# Summary of volume per atom, transverse speed of sound and bulk modulus for crystals of 5 elements

The table below lists the volume per atom, transverse speed of sound and bulk modulus of 9 crystals of 5 elements, calculated at the PET-OMAD-S level with UPET 0.3.1.

| crystal | structure | volume per atom (Å³) | transverse speed of sound (km/s) | bulk modulus (GPa) |
|---|---|---|---|---|
| Al3GaInB3N8 | Pm | 9.24 | 5.1 | 224 |
| ZrHfTi2Si4Ge4 | C222 | 15.76 | 3.6 | 123 |
| Zr3HfSi4Se2S2 | I4mm | 17.18 | 3.5 | 120 |
| TiTa2WSi4Ge4 | C222 | 14.71 | 3.4 | 165 |
| Zr2WMoSi4Ge4 | Pmc2_1 | 15.41 | 3.4 | 151 |
| Ca3Ga3Ge2SnH3 | R3 | 17.78 | 2.6 | 51 |
| AlAgSiTe3Se | P1 | 28.18 | 1.9 | 32 |
| LiLaCdSbAs | Pmmm | 23.34 | 1.9 | 52 |
| LiZnPTeSe3 | P1 | 25.66 | 1.6 | 23 |

Broadly, volume per atom and transverse speed of sound move in opposite directions: where the volume per atom is larger, the transverse speed of sound is usually lower. This does not hold for every pair. ZrHfTi2Si4Ge4 has the larger volume per atom (15.76 Å³ against 14.71 Å³ for TiTa2WSi4Ge4), yet its transverse speed of sound is higher: 3.6 km/s against 3.4 km/s. Splitting the table, the 3 crystals that contain selenium give a mean transverse speed of sound of 2.3 km/s and the others 3.3 km/s. Of the crystals listed, Al3GaInB3N8 has the highest transverse speed of sound (5.1 km/s) and LiZnPTeSe3 the lowest (1.6 km/s).

Calculations of this kind do not show whether all of these crystals can be made, and some exist only on paper.